The formation energy and mean nearest-neighbour distance given here for 21 crystals that contain bismuth came from SevenNet-0 calculations run in SevenNet.

```
crystal     structure  formation energy (eV/atom)  mean nearest-neighbour distance (Å)
MgRuBiP           R3m                     -0.1475                               2.5129
NaBiF4           R-3m                     -2.5168                               2.3589
TiZnBi2O6        P4mm                     -1.8183                               1.9833
LiBiO2           R-3m                     -1.3557                               2.3827
Sr2ScBiO6         R-3                     -2.4645                               2.1989
TbBi        rock salt                     -0.8892                               3.1807
BaNaSnBiO6      F-43m                     -1.6351                               2.2607
ErBi        rock salt                     -0.8176                               3.1463
BiPO4          P2_1/c                     -1.9829                               1.6937
RbBiO2           C2/c                     -1.3942                               2.3100
CsBiF6            R-3                     -2.2097                               2.1969
KMgBi          P4/nmm                     -0.4846                               3.2501
Ca2NbBiO6        Pmm2                     -2.3475                               2.0681
Ca3BiPO8          R3m                     -2.2191                               1.8945
Ni3Sn3Bi           Cm                     -0.1861                               2.6341
Gd2GaAu2Bi      P-6m2                     -0.7275                               2.9117
GaCo4Bi         P-6m2                      0.2268                               2.4256
AlBiO3           Imma                     -2.1035                               2.0310
Cs3Bi           Fm-3m                     -0.2588                               4.0111
PtBi2            P31m                     -0.2406                               2.8228
Ca2TiBiO6       Fm-3m                     -2.2861                               2.1620
```

At the two ends of the range of formation energy stood GaCo4Bi with 0.2268 eV/atom and NaBiF4 with -2.5168 eV/atom. A larger mean nearest-neighbour distance tended to go with a higher formation energy in this table. NaBiF4 and TiZnBi2O6 did not fit this. The mean nearest-neighbour distance of NaBiF4 was larger (2.3589 Å against 1.9833 Å), but its formation energy, -2.5168 eV/atom, was lower than the -1.8183 eV/atom of TiZnBi2O6. Likewise, Sr2ScBiO6 had a larger mean nearest-neighbour distance than BiPO4, 2.1989 Å compared with 1.6937 Å. Its formation energy, at -2.4645 eV/atom, was nevertheless lower than the -1.9829 eV/atom recorded for BiPO4. The mean formation energy was -1.9607 eV/atom for the 10 crystals that contain oxygen and -0.7501 eV/atom for the rest. With almost equal mean nearest-neighbour distances, 2.3827 Å for LiBiO2 and 2.4256 Å for GaCo4Bi, the two crystals still differed clearly in formation energy: -1.3557 eV/atom against 0.2268 eV/atom.